**Table of density, volume per atom and formation energy: crystals that contain aluminium**

Listed here are the density, volume per atom and formation energy of 11 crystals that contain aluminium, as obtained from PBEsol calculations run in VASP.

```
crystal       structure  density (g/cm³)  volume per atom (Å³)  formation energy (eV/atom)
Lu3AlN            Pm-3m             9.79                19.206                       −1.06
AlAuTeS      I2_12_12_1             6.45                24.676                       −0.37
Mn3Al5CdCu3        P4mm             6.30                13.233                       −0.17
BaAlPt            P-6m2             7.47                26.636                       −0.67
LaAlSi            P-6m2             4.82                22.257                       −0.69
ZrHf2Al3Ni3        Amm2             8.49                15.329                       −0.66
AlCu6Pb            Pmm2             9.47                13.496                        0.02
Nb3Al7Ru2          Fmmm             6.06                15.290                       −0.24
TiTa2Al8W          Imm2             7.22                15.515                       −0.21
ZrAlMo4N6         P-3m1             8.18                 9.912                       −0.84
Sc3AlCd2O8         R-3m             4.96                12.295                       −2.80
```

In this table, the density and the formation energy show no clear relation. No crystal in the table exceeds the formation energy of AlCu6Pb, which is 0.02 eV/atom, and none falls below that of Sc3AlCd2O8, which is −2.80 eV/atom.